The densities of states near the Fermi level in this table belong to 8 crystals of space group P4/mmm and result from calculations with PBEsol in Quantum ESPRESSO. The formula alone fixes the mean atomic mass, so this column does not come from the calculations.

```
crystal,DOS within 0.2 eV of the Fermi level (states/eV per atom),mean atomic mass (u)
TaNbPb2O6,0.418,78.4
La2ZnPd,0.971,112.4
MnIr,0.975,123.6
VPbSeO2,0.397,73.8
Zn3CdTe3Se,0.467,96.3
AlAg,0.367,67.4
TiCrN2,0.403,32.0
YPbPS,0.070,89.8
```

The density of states near the Fermi level ranges from 0.070 states/eV per atom for YPbPS up to 0.975 states/eV per atom for MnIr. In general, a higher density of states near the Fermi level goes with a higher mean atomic mass in this table. TiCrN2 does not fit this tendency: its density of states near the Fermi level is higher than that of YPbPS (0.403 states/eV per atom against 0.070 states/eV per atom), yet its mean atomic mass is lower, 32.0 u against 89.8 u. If you average the density of states near the Fermi level over the 3 crystals that contain lead, you get 0.295 states/eV per atom. For the remaining crystals you get 0.637 states/eV per atom.